Listed here are surface energy, electron affinity and mean nearest-neighbour distance for 18 films that contain tin. They were obtained from calculations with VASP at the PBEsol level.

| crystal | crystal structure | film | surface energy (J/m²) | electron affinity (eV) | mean nearest-neighbour distance (Å) |
|---|---|---|---|---|---|
| SnF2(001) | P4_12_12 | 8.2 Å | 0.109 | 2.19 | 2.09 |
| BaSn2PbS4(010) | C2/m | 8.4 Å | 0.296 | 2.61 | 2.68 |
| Sn2Pb3Se4S(11-20) | R3m | 4.2 Å | 0.250 | 3.39 | 2.73 |
| SnTe(001) | rock salt | 6.3 Å | 0.194 | 3.40 | 2.90 |
| SnPb4Se5(110) | I4/mmm | 9.1 Å | 0.299 | 3.82 | 2.96 |
| CdSnO3(0001) | R-3 | 5.0 Å | 0.594 | 4.12 | 2.08 |
| GeSnTeS(11-20) | R3m | 6.2 Å | 0.415 | 4.17 | 2.57 |
| ZnSnP2(110) | I-42d | 4.0 Å | 0.666 | 4.28 | 2.36 |
| Al2CdSnSb4(010) | Cm | 11.2 Å | 0.509 | 4.38 | 2.69 |
| Sn3Te2Se(10-10) | P-3m1 | 7.6 Å | 0.374 | 4.45 | 2.88 |
| CdSnP2(11-20) | P3m1 | 8.3 Å | 0.476 | 4.48 | 2.48 |
| WSnTe2S2(110) | Imm2 | 5.4 Å | 0.287 | 4.71 | 2.49 |
| Hf3SnO8(001) | Immm | 10.2 Å | 1.332 | 5.16 | 2.01 |
| HfSnO4(110) | I4_1md | 4.8 Å | 1.342 | 5.47 | 1.97 |
| SnO2(0001) | P3_221 | 8.3 Å | 0.534 | 5.63 | 1.96 |
| Si2SnN4(010) | P2_1/m | 4.6 Å | 2.273 | 5.68 | 1.73 |
| SnSiO4(010) | P2_1/c | 4.6 Å | 1.118 | 5.95 | 1.77 |
| GeSnO4(001) | P2_1/c | 10.2 Å | 1.461 | 6.29 | 1.88 |

In general, the surface energy is higher where the electron affinity is larger. The relation is a tendency, not a rule. WSnTe2S2(110) and CdSnO3(0001) do not follow this tendency. WSnTe2S2(110) has the larger electron affinity (4.71 eV against 4.12 eV), but its surface energy (0.287 J/m²) is lower than that of CdSnO3(0001) (0.594 J/m²). The same inconsistency appears for CdSnP2(11-20) relative to ZnSnP2(110). CdSnP2(11-20) has the larger electron affinity (4.48 eV vs. 4.28 eV), whereas its surface energy is lower (0.476 J/m² vs. 0.666 J/m²). Of the crystals listed, GeSnO4(001) has the largest electron affinity, at 6.29 eV, and SnF2(001) the smallest, at 2.19 eV.